## Young's modulus and minimum optical phonon frequency of crystals of space group Cmmm that contain oxygen: calculated values

This table holds calculated Young's modulus and minimum optical phonon frequency for 16 crystals of space group Cmmm that contain oxygen. The calculations used PBEsol and were run in VASP 6.6.1.

```
crystal    Young's modulus (GPa)  min. optical phonon at Γ (cm⁻¹)
SiGeO4                       413                            181.5
RhIrO4                       274                            156.0
SiGe2SnO8                    328                            147.8
HfSiO4                       352                            141.8
SnSiO4                       329                            135.0
TiGe2SnO8                    291                            125.1
HfSnO4                       252                            118.8
TiSiO4                       376                             91.6
HfGe2SnO8                    283                             87.8
ZrGe2SnO8                    271                             87.0
Hf2SiGeO8                    322                             59.2
BaSrHf2O6                    256                             20.0
SnTeO4                       175                            -54.2
TiIrO4                       261                            -79.5
NbAsO4                       206                           -260.3
VGaO4                        240                           -370.7
```

Crystals with a higher minimum optical phonon frequency mostly have a higher Young's modulus as well. Against this trend, RhIrO4 has a Young's modulus of 274 GPa, which is lower than the 376 GPa of TiSiO4, although its minimum optical phonon frequency of 156.0 cm⁻¹ is higher than the 91.6 cm⁻¹ of TiSiO4. Of the crystals in the table, SiGeO4 has the highest minimum optical phonon frequency, at 181.5 cm⁻¹, and VGaO4 has the lowest minimum optical phonon frequency, at -370.7 cm⁻¹. Crystals that contain silicon (6 of them) average 126.2 cm⁻¹ in minimum optical phonon frequency, while the others average -17.0 cm⁻¹. Along TiGe2SnO8 125.1 cm⁻¹, ZrGe2SnO8 87.0 cm⁻¹, HfGe2SnO8 87.8 cm⁻¹, where one element moves down its group, the minimum optical phonon frequency follows no steady trend.

A note on the table: I print imaginary phonon frequencies with a minus sign. If any row contains one, the structure is not stable in this form. Calculations of this kind do not show whether all of these crystals can be made, and some of them exist only on paper.